For 15 antimony-doped crystals, the change in volume per atom, substitution energy and distance to the site's neighbours were calculated with PBEsol using VASP, and the values are given below.

| crystal | crystal structure | defect | change in volume (%) | substitution energy (eV) | mean distance to neighbours (Å) |
|---|---|---|---|---|---|
| In3AsP2 | I-4m2 | Sb-doped, cell of 30 atoms | 1.4 | 0.477 | 2.76 |
| CdGeO3 | R-3c | Sb-doped, cell of 40 atoms | 3.5 | 1.399 | 2.02 |
| KMgAs | P6_3mc | Sb-doped, cell of 24 atoms | 0.4 | 0.979 | 2.76 |
| Ba2ZnGe2O7 | P-42_1m | Sb-doped, cell of 24 atoms | 1.7 | 2.541 | 1.98 |
| Si2Ge3SnN8 | Pm | Sb-doped, cell of 28 atoms | 4.9 | 4.922 | 2.07 |
| Ti2CdSnO6 | R3 | Sb-doped, cell of 40 atoms | 1.0 | 1.367 | 2.38 |
| Si3Ge | P-4m2 | Sb-doped, cell of 32 atoms | 1.1 | 0.926 | 2.58 |
| Si7Ge | P-42m | Sb-doped, −2.25% biaxial strain in the (001) plane, cell of 32 atoms | 1.0 | 0.933 | 2.55 |
| Au5Sn | R32 | Sb-doped, cell of 24 atoms | 0.3 | 0.398 | 2.95 |
| ZnHgTeSe | P3m1 | Sb-doped, cell of 36 atoms | −0.5 | 0.766 | 2.66 |
| BaSrHfTiO6 | I-4 | Sb-doped, cell of 40 atoms | 1.2 | 6.115 | 1.98 |
| AlGaIn3P5 | R3m | Sb-doped, cell of 40 atoms | 1.6 | 1.968 | 2.64 |
| Nb3Sn | Pm-3n | Sb-doped, cell of 32 atoms | −0.1 | −0.474 | 2.93 |
| Au2Bi | cubic Laves | Sb-doped, cell of 24 atoms | −0.4 | 0.335 | 3.31 |
| ZnSnP2 | I-42d | Sb-doped, cell of 32 atoms | 0.7 | 1.267 | 2.60 |

- Where the change in volume per atom is larger, the substitution energy is mostly higher too.
- One exception is given by Sb-doped In3AsP2, whose change in volume per atom (1.4 %) is larger than that of Sb-doped ZnSnP2 (0.7 %) while its substitution energy (0.477 eV) is lower than that of Sb-doped ZnSnP2 (1.267 eV).
- A deviation of the same kind is observed for Sb-doped CdGeO3 relative to Sb-doped BaSrHfTiO6. The change in volume per atom of Sb-doped CdGeO3 is larger, at 3.5 % against 1.2 %, but a lower substitution energy is obtained for it (1.399 eV against 6.115 eV).
- The largest change in volume per atom in the table is found for Sb-doped Si2Ge3SnN8 (4.9 %), the smallest for Sb-doped ZnHgTeSe (−0.5 %).
- A mean change in volume per atom of 2.4 % is found for the 5 crystals that contain germanium, compared with 0.6 % for the rest.

The energies listed are those of neutral defects, with the atoms added or removed taken from or given to the pure elements.